## Band gap, volume per atom and maximum zone-centre phonon frequency without LO shift for crystals that contain oxygen

Each row holds one of 14 crystals that contain oxygen. The columns give the band gap, volume per atom and maximum zone-centre phonon frequency without LO shift, calculated with PBEsol in the unnamed plane-wave code.

| crystal | structure | band gap (eV) | volume per atom (Å³) | max. phonon at Γ, no LO shift (cm⁻¹) |
|---|---|---|---|---|
| WSi3O8 | Immm | 0.000 | 8.7 | 904 |
| Si3SnO8 | C2/m | 3.355 | 8.8 | 869 |
| Sr2Nb2O7 | C2/m | 4.021 | 17.6 | 852 |
| LuScAl2O6 | I-42m | 3.037 | 9.5 | 838 |
| Sc2Zr2O7 | Fd-3m | 1.720 | 11.9 | 787 |
| BaCaTi2O6 | P4/mmm | 1.833 | 11.9 | 772 |
| HfSnPb2O6 | P4/mmm | 2.404 | 13.7 | 758 |
| KLaHfO4 | P4/nmm | 3.380 | 15.5 | 749 |
| KLaZr2O6 | Amm2 | 3.208 | 14.0 | 746 |
| Ba2TiTaO6 | Fm-3m | 0.000 | 13.0 | 743 |
| KNbO3 | C2/m | 3.511 | 15.6 | 733 |
| ZnGeO2 | P3m1 | 0.190 | 14.3 | 540 |
| LaAg2BiSe2O2 | P4mm | 0.456 | 18.8 | 413 |
| TiSeO | half-Heusler | 0.000 | 15.1 | 268 |

The volume per atom ranges from 8.7 Å³ for WSi3O8 to 18.8 Å³ for LaAg2BiSe2O2. Crystals with a higher maximum zone-centre phonon frequency without LO shift mostly have a smaller volume per atom. This is a tendency, and exceptions occur. Against the trend, the volume per atom of Sr2Nb2O7 is larger than that of Ba2TiTaO6, at 17.6 Å³ against 13.0 Å³. This holds although the maximum zone-centre phonon frequency without LO shift of Sr2Nb2O7 is higher, at 852 cm⁻¹ against 743 cm⁻¹. The 3 crystals that contain lanthanum have a mean volume per atom of 16.1 Å³. The other crystals have a mean of 12.7 Å³.

Band gaps from PBEsol are usually too small compared with measurement.